For 8 crystals that contain indium, the minimum direct gaps below were computed with evGW0@r2SCAN using VASP. Before these calculations, the structures were relaxed using PBEsol. The mean atomic mass follows directly from the formula.

| crystal | structure | minimum direct gap (eV) | mean atomic mass (u) |
|---|---|---|---|
| Al2InBN4 | P3m1 | 2.4 | 29 |
| ScAl2InN4 | P3m1 | 2.8 | 34 |
| Al2GaInN4 | P3m1 | 2.5 | 37 |
| InBN2 | P3m1 | 1.9 | 38 |
| YAl2InN4 | P3m1 | 2.5 | 39 |
| ScIn3C3 | P6_3/mmc | 1.0 | 61 |
| YIn3C3 | P6_3/mmc | 1.0 | 67 |
| Cs2InAgCl6 | Fm-3m | 3.0 | 70 |

Here mean atomic mass and minimum direct gap vary without a clear connection.